What follows are calculated distance to the site's neighbours and change in volume per atom for 11 point defects in crystals that contain zinc. I did the calculations in MACE at the MACE-MPA-0 level.

| crystal | crystal structure | defect | mean distance to neighbours (Å) | change in volume (%) |
|---|---|---|---|---|
| Mg5Zn3O8 | R3m | 12.5% F | 2.40 | 9.847 |
| MgZn5O6 | P3m1 | Cl-doped, cell of 36 atoms | 2.44 | 3.172 |
| BaZn2O3 | Immm | 10% In | 2.16 | 2.409 |
| MgZnO2 | P3m1 | 25% Al | 1.82 | 0.111 |
| MgZnSe2 | I-42d | In-doped, cell of 32 atoms | 2.66 | 0.099 |
| Zn2TeS | R3m | Bi-doped, cell of 28 atoms | 2.64 | -0.053 |
| Zn4SeS3 | Pm | 6.25% Ga | 2.37 | -0.251 |
| Mg2Zn4SeS5 | P3m1 | Cl-doped, cell of 36 atoms | 2.65 | -0.392 |
| ZnSe | wurtzite | 16.7% Al, +2% biaxial strain in the (0001) plane | 2.45 | -1.037 |
| ZnCdSn2O6 | R3 | Ge-doped, cell of 40 atoms | 1.96 | -1.360 |
| ZnS | P6_3mc | 12.5% N | 2.32 | -2.771 |

I get the largest change in volume per atom for Mg5Zn3O8 with 12.5% F (9.847 %) and the smallest change in volume per atom for ZnS with 12.5% N (-2.771 %). As far as I can tell, knowing the change in volume per atom of a crystal in this set tells you little about its distance to the site's neighbours. The 5 crystals that contain oxygen have a mean change in volume per atom of 2.836 %. For the others it is -0.734 %.